Silver-doped crystals: calculated maximum gap near the Fermi level, distance to the site's neighbours and substitution energy

Here we give the maximum gap near the Fermi level, distance to the site's neighbours and substitution energy for 11 silver-doped crystals. These are calculated values, obtained with HSE06 in the unnamed code.

| crystal | crystal structure | defect | max. gap near the Fermi level (eV) | mean distance to neighbours (Å) | substitution energy (eV) |
|---|---|---|---|---|---|
| SrGa2Te4 | Cccm | Ag-doped, cell of 28 atoms | 0.666 | 3.650 | 4.8 |
| ZnTe | wurtzite | Ag-doped, cell of 36 atoms | 2.007 | 2.752 | 1.7 |
| Zn4CdTe4Se | Imm2 | Ag-doped, cell of 50 atoms | 1.916 | 2.716 | 1.8 |
| HfPbO3 | R3c | Ag-doped, cell of 30 atoms | 3.022 | 2.672 | 3.2 |
| MgSe | wurtzite | Ag-doped, cell of 48 atoms | 2.576 | 2.632 | 3.7 |
| CdSnP2 | I-42d | Ag-doped, cell of 32 atoms | 1.075 | 2.504 | 1.6 |
| CuBC4N4 | P-43m | Ag-doped, cell of 40 atoms | 4.779 | 2.251 | 0.8 |
| MnNiHO3 | Cmc2_1 | Ag-doped, cell of 24 atoms | 2.042 | 2.116 | 5.5 |
| Al2O3 | R-3c | Ag-doped, cell of 70 atoms | 4.523 | 2.087 | 10.4 |
| SnO2 | Pbcn | Ag-doped, cell of 24 atoms | 1.432 | 2.068 | 7.9 |
| SrTiO3 | I4/mcm | Ag-doped, cell of 40 atoms | 0.990 | 2.023 | 12.9 |

The maximum gap near the Fermi level ranges from 0.666 eV for Ag-doped SrGa2Te4 to 4.779 eV for Ag-doped CuBC4N4. The maximum gap near the Fermi level and the substitution energy appear to vary independently here.

All defects considered here are neutral. Their energies refer to exchanging atoms with the pure elements.